# Computed formation energy and density of crystals of space group P4/mbm

The calculations covered 10 crystals of space group P4/mbm. They were done in UPET 0.3.1 with PET-OMAD-S. The table records the formation energy and density for each.

```
crystal,formation energy (eV/atom),density (g/cm³)
Li2Ge5,-0.118,5.477
LaB2C2,-0.347,5.354
Ta3Be2,-0.168,13.476
Li2Cd5,-0.129,6.872
Nb3B2,-0.693,8.013
Ta3Ga2,-0.328,13.990
Li2Sn5,-0.238,6.301
La2InRh2,-0.707,8.761
Ca2Au2Pb,-0.695,9.377
Na2HCl,-0.878,1.891
```

The density was highest for Ta3Ga2 (13.990 g/cm³) and lowest for Na2HCl (1.891 g/cm³). In these crystals, the density did not follow the formation energy in any clear way.